# Calculated surface energy and mean nearest-neighbour distance of films that contain gallium

Calculations with PET-OMAD-S in UPET 0.3.1 gave the surface energy and mean nearest-neighbour distance shown here for 19 films that contain gallium.

```
crystal             crystal structure    film  surface energy (J/m²)  mean nearest-neighbour distance (Å)
Ga2In3P5(100)                   I-4m2   4.0 Å                   0.63                                2.392
Al3Ga2(010)                      Immm   6.2 Å                   0.82                                2.818
BaGaCuP2(100)                   I-4m2   5.9 Å                   0.83                                2.481
Ca2GaSb(010)                     Amm2   9.2 Å                   0.74                                2.909
AlGa2Sb2As(11-20)                P3m1   6.4 Å                   0.56                                2.547
Al3GaPN3(11-20)                  P3m1   5.0 Å                   1.31                                1.905
GaCuSe2(110)                    I-42d  10.1 Å                   0.38                                2.358
GaP(110)                  zinc blende   5.8 Å                   0.92                                2.329
AlGa2P3(100)                    I-4m2   3.9 Å                   0.76                                2.287
Al2GaAsP2(010)                   Imm2   9.8 Å                   0.89                                2.360
GaAlN2(010)                        Cm   4.8 Å                   2.15                                1.844
GaIn3As4(010)                      Cm   6.3 Å                   0.56                                2.543
Al2Ga2Sb3As(11-20)                R3m   8.7 Å                   0.54                                2.572
Lu2AlGaB8(010)                   Amm2  13.8 Å                   2.46                                1.952
GaN(110)                  zinc blende   6.4 Å                   1.86                                1.887
Sc2GaN3(010)                     Immm   9.0 Å                   1.03                                2.151
GaRu2P(100)                      P2_1   9.5 Å                   2.22                                2.326
Ga2CS(11-20)                      R3m   5.3 Å                   1.15                                2.017
Ga3AlAs4(11-20)                   R3m  10.0 Å                   0.68                                2.439
```

GaAlN2(010) has the smallest mean nearest-neighbour distance in the table, at 1.844 Å. The largest mean nearest-neighbour distance, 2.909 Å, is found for Ca2GaSb(010). Where the surface energy is higher, the mean nearest-neighbour distance is mostly smaller. Against the trend, Al3Ga2(010), although its surface energy (0.82 J/m²) is higher than that of GaCuSe2(110) (0.38 J/m²), has a mean nearest-neighbour distance of 2.818 Å, which is larger than the 2.358 Å of GaCuSe2(110).